Crystals of space group P6_3/m that contain sulfur: calculated density and lattice parameter a

The density and lattice parameter a given here for 6 crystals of space group P6_3/m that contain sulfur were obtained by calculation, with PBE as the method and VASP 6.6.1 as the code.

```
crystal  density (g/cm³)    a (Å)
NaMo3S3              4.8   8.5221
TlFe3S3              5.8   8.6472
V3S4                 4.0   9.0912
Nb3S4                5.0   9.6311
Ta3S4                8.2   9.6773
Sb3S4                4.6  10.4668
```

The values for lattice parameter a and density appear unrelated in this table. Among all entries, Sb3S4 shows the largest lattice parameter a and NaMo3S3 the smallest lattice parameter a, with values of 10.4668 Å and 8.5221 Å respectively.